I calculated the densities of states near the Fermi level of 16 crystals of space group R-3m with r2SCAN+rVV10, using VASP 6.6.1, and the values are collected below. Before these calculations, the structures were relaxed with PBE. The mean atomic mass requires no calculation beyond the formula itself.

```
crystal,DOS within 0.2 eV of the Fermi level (states/eV per atom),mean atomic mass (u)
Hf2SiC,0.343,99.3
CaLi4CdGe2,0.208,40.7
Hf2Si,0.387,128.4
V2O3,0.426,30.0
GePb,0.535,139.9
Li2NiAg4Pt,0.339,87.4
In2SbN,0.394,91.4
InCd2Ag4Sn,0.285,111.2
CaLi4CdSn2,0.243,52.2
CaCd2Ag4Sn,0.349,101.9
PtGe,0.413,133.9
Ca4Ag2PbBi,0.253,99.0
Ga6AgAu,0.333,90.4
Hf2PN,0.196,100.5
Li2Mg4NiPt,0.398,45.6
Ti2PN,0.375,35.2
```

GePb has the highest density of states near the Fermi level in the table (0.535 states/eV per atom), and Hf2PN has the lowest density of states near the Fermi level (0.196 states/eV per atom). I find no clear link between the density of states near the Fermi level and the mean atomic mass in this set. For In2SbN the density of states near the Fermi level is 0.394 states/eV per atom and the mean atomic mass 91.4 u. For Li2Mg4NiPt the density of states near the Fermi level is similar at 0.398 states/eV per atom, but the mean atomic mass is clearly different at 45.6 u. The mean density of states near the Fermi level is 0.263 states/eV per atom for the 4 crystals that contain calcium and 0.369 states/eV per atom for the remaining ones.